## Minimum optical phonon frequency, formation energy and mean nearest-neighbour distance across crystals that contain scandium

Here we have 6 crystals that contain scandium. For each one, the minimum optical phonon frequency, formation energy and mean nearest-neighbour distance were calculated with PET-OMat-S in UPET 0.3.1.

| crystal | min. optical phonon at Γ (cm⁻¹) | formation energy (eV/atom) | mean nearest-neighbour distance (Å) |
|---|---|---|---|
| ScZr2Al (Heusler) | 121.0 | -0.123 | 3.0136 |
| ScNb2AsS4 (P-3m1) | -71.9 | -0.808 | 2.5070 |
| Sc3AlN (Pm-3m) | 217.7 | -1.106 | 2.3924 |
| ScRe5Sn2C2 (I4/mmm) | -109.4 | 0.250 | 2.2635 |
| Sc2B2SbP3 (Fmm2) | 96.8 | -0.187 | 2.1708 |
| Y3Sc2BN6 (P2/m) | -699.0 | -1.082 | 2.1501 |

The minimum optical phonon frequency and the formation energy do not track each other here. Knowing one tells you little about the other. In the table, ScRe5Sn2C2 has the highest formation energy. That value is 0.250 eV/atom. At the other end sits Sc3AlN, with -1.106 eV/atom.

The table lists the phonon frequencies. Any negative value in it is really an imaginary frequency. Where one shows up, the structure is not stable in this form.